Computed maximum gap near the Fermi level and defect formation energy for point defects in crystals that contain strontium

We calculated the maximum gap near the Fermi level and defect formation energy of 11 point defects in crystals that contain strontium. The calculations used PBEsol and were run in CP2K 2026.2.

| crystal | crystal structure | defect | max. gap near the Fermi level (eV) | defect formation energy (eV) |
|---|---|---|---|---|
| SrCu2S2 | I4/mmm | S-on-Cu antisite, cell of 45 atoms | 1.0 | 1.746 |
| Ba3Sr2Ta2Nb2O15 | P3m1 | O vacancy (site 2 of 5), cell of 23 atoms | 2.3 | 6.465 |
| Sr3P2 | P-3m1 | H interstitial, cell of 31 atoms | 0.7 | 0.558 |
| SrW2O6 | C2/m | W vacancy, cell of 26 atoms | 3.5 | 0.267 |
| SrO | rock salt | Sr interstitial, cell of 33 atoms | 3.3 | 7.024 |
| SrCaSi | Pnma | Si vacancy, cell of 23 atoms | 0.4 | 2.529 |
| Ba2SrHfTi2O9 | P3m1 | Sr interstitial, cell of 31 atoms | 2.3 | 5.210 |
| SrCaTi2O6 | I-42m | Ti-on-Ca antisite, cell of 40 atoms | 2.4 | 3.047 |
| SrTiO3 | P4mm | O interstitial, cell of 31 atoms | 1.8 | 1.402 |
| BaSrO2 | C2/m | Sr-on-Ba antisite, −3.6% biaxial strain in the (11-20) plane, cell of 36 atoms | 2.2 | -0.661 |
| Sr2AlSbO6 | Fm-3m | Sr vacancy, cell of 39 atoms | 2.2 | 8.535 |

The defect formation energy is highest for the Sr vacancy in Sr2AlSbO6 (8.535 eV) and lowest for the Sr-on-Ba antisite in BaSrO2 (-0.661 eV). In this table, the defect formation energy and the maximum gap near the Fermi level show no clear relation.

The defect energies are for neutral defects. Atoms are exchanged with the pure elements.